Crystals of space group I-4m2: density, mean nearest-neighbour distance and band gap

For 6 crystals of space group I-4m2 I have computed the density, mean nearest-neighbour distance and band gap with PBEsol, using the unnamed plane-wave code. The results are collected in the table below. I have included the mean atomic mass for reference. It is taken from the formula, not computed.

```
crystal     density (g/cm³)  mean nearest-neighbour distance (Å)  band gap (eV)  mean atomic mass (u)
Hf2GeSnO8             7.615                               1.8897           3.18                    56
Zr2SiGeO8             5.023                               1.7633           4.69                    34
Sc3Ta2N3O4            6.814                               2.0215           0.00                    50
AlIn6As7              5.379                               2.5997           0.00                    89
TiAlN                 4.212                               2.0128           0.00                    30
ZrHfSi2O8             5.796                               1.7121           4.77                    38
```

A larger band gap goes, in most cases, with a smaller mean nearest-neighbour distance. As is common with PBEsol, the calculated band gaps are usually smaller than those found in measurements.